We calculated the effective electron mass, minimum direct gap, lattice parameter a and formation energy of 6 crystals with the half-Heusler structure with SCAN, using VASP, and collect the results here.

| crystal | electron mass (mₑ) | minimum direct gap (eV) | a (Å) | formation energy (eV/atom) |
|---|---|---|---|---|
| ZrPtGe | 1.2 | 2.000 | 6.124 | −1.322 |
| ThPtSn | 0.1 | 0.840 | 6.746 | −1.314 |
| ScAuSn | 0.5 | 1.563 | 6.418 | −1.060 |
| ThPdSn | 0.3 | 0.742 | 6.745 | −1.032 |
| TiNiGe | 0.9 | 1.580 | 5.593 | −0.823 |
| ThNiSn | 0.3 | 0.521 | 6.530 | −0.776 |

The minimum direct gap spans from 0.521 eV for ThNiSn to 2.000 eV for ZrPtGe. The minimum direct gap and the effective electron mass tend to move in the same direction here, so crystals with a larger minimum direct gap generally have a larger effective electron mass. One exception is ThPtSn, with a minimum direct gap of 0.840 eV and an effective electron mass of 0.1 mₑ, compared with ThNiSn, with a minimum direct gap of 0.521 eV and an effective electron mass of 0.3 mₑ. Its minimum direct gap is larger, but its effective electron mass is smaller. If we split the table, the 3 crystals that contain thorium come to a mean minimum direct gap of 0.701 eV, compared with 1.714 eV for the remaining ones.